Mean nearest-neighbour distance, formation energy and density across crystals that contain niobium

Below are 9 crystals that contain niobium. The mean nearest-neighbour distance, formation energy and density shown for them are PBEsol results from VASP.

```
crystal      structure  mean nearest-neighbour distance (Å)  formation energy (eV/atom)  density (g/cm³)
YNbO4            I-4m2                                 2.01                      −3.183             4.68
Ti3NbAl6Ni2       P2/m                                 2.56                      −0.451             4.89
LiNbSe3           R-3c                                 2.53                      −0.706             5.09
TiTaNb2Al8          Cm                                 2.70                      −0.342             5.52
Nb2Al3Ni      P6_3/mmc                                 2.55                      −0.520             6.17
CsNb2TlO7       P4/mmm                                 2.11                      −2.084             6.22
HfNb2Mo3N6        P3m1                                 2.18                      −0.967             9.85
Nb3AlPtMo3          R3                                 2.57                      −0.264            10.27
HfNb2N3          P-3m1                                 2.20                      −1.477            10.45
```

TiTaNb2Al8 has the largest mean nearest-neighbour distance here, 2.70 Å. YNbO4 has the smallest, 2.01 Å. Put the formation energy next to the mean nearest-neighbour distance. Where the formation energy is higher, the mean nearest-neighbour distance is mostly larger as well. Not every pair follows this. For HfNb2Mo3N6, the formation energy is −0.967 eV/atom, above the −1.477 eV/atom of HfNb2N3. But the mean nearest-neighbour distance of HfNb2Mo3N6 is 2.18 Å, which is smaller than the 2.20 Å of HfNb2N3.